### Crystals that contain indium: formation energy, density and volume per atom

We calculated the formation energy, density and volume per atom of 9 crystals that contain indium with SevenNet-0, using SevenNet 0.13.0. The results are listed below. The mean atomic mass is not a calculated result. It follows directly from the formula.

```
crystal,structure,formation energy (eV/atom),mean atomic mass (u),density (g/cm³),volume per atom (Å³)
In4CdSb4S,R3m,-0.2036,109.08,5.24,34.593
InAgAu2,I-4m2,-0.1375,154.16,13.47,19.002
InCu2Sb,Pmn2_1,0.0543,90.92,8.14,18.542
Na3InF6,Fm-3m,-2.5610,29.78,3.14,15.729
CeIn2PbO6,R32,-1.9114,67.30,7.77,14.386
InCuO2,R3m,-0.9207,52.59,6.16,14.187
Al3InCd2O8,Cm,-2.1046,39.18,5.51,11.801
NbInO4,P2_1/c,-2.0795,45.29,6.42,11.710
Ti3InO6,R3,-2.5639,35.44,5.12,11.500
```

The density is highest for InAgAu2, at 13.47 g/cm³, and lowest for Na3InF6, at 3.14 g/cm³. The formation energy and the density tend to rise together: a higher formation energy usually comes with a higher density. The tendency does not hold for In4CdSb4S and NbInO4. Although In4CdSb4S has a higher formation energy (-0.2036 eV/atom against -2.0795 eV/atom), its density of 5.24 g/cm³ is lower than the 6.42 g/cm³ of NbInO4.